## Computed values of shear modulus and transverse speed of sound for crystals of 5 elements

I used MACE with MACE-MPA-0 to calculate the shear modulus and transverse speed of sound for 10 crystals of 5 elements. The table gives the values I obtained.

| crystal | shear modulus (GPa) | transverse speed of sound (km/s) |
|---|---|---|
| Mn6ZnHgCN (P4/mmm) | 75.16 | 3.0 |
| MgCdSi2As2P2 (P-4) | 26.75 | 2.7 |
| BaZrAl4Si2Ge2 (P2/m) | 30.66 | 2.7 |
| ZnCuAgSnS4 (I-4) | 19.87 | 2.1 |
| SiGeCSO (Cc) | 32.01 | 3.2 |
| Si2Ge3SnPbC (Pmm2) | 10.12 | 1.3 |
| KSrZrNbO6 (P4/nmm) | 78.81 | 4.1 |
| LiZrTiBiO6 (Cm) | 23.34 | 2.2 |
| ZrHfSiGeSe8 (I-4) | 15.97 | 1.6 |
| Mg2ZnCdAgAu (P-6m2) | 18.38 | 1.5 |

The transverse speed of sound ranges from 1.3 km/s for Si2Ge3SnPbC to 4.1 km/s for KSrZrNbO6. As far as I can see, the transverse speed of sound tends to be higher where the shear modulus is higher, with some exceptions. I noticed at least one case that does not fit. With 75.16 GPa, the shear modulus of Mn6ZnHgCN is higher than the 32.01 GPa of SiGeCSO, but the transverse speed of sound of Mn6ZnHgCN is lower, at 3.0 km/s against 3.2 km/s. I split the table into the 3 crystals that contain oxygen and the rest. The first group has a mean transverse speed of sound of 3.2 km/s, the second one of 2.1 km/s.

Calculations like these do not show whether all of these crystals can actually be made, and some of them exist only on paper.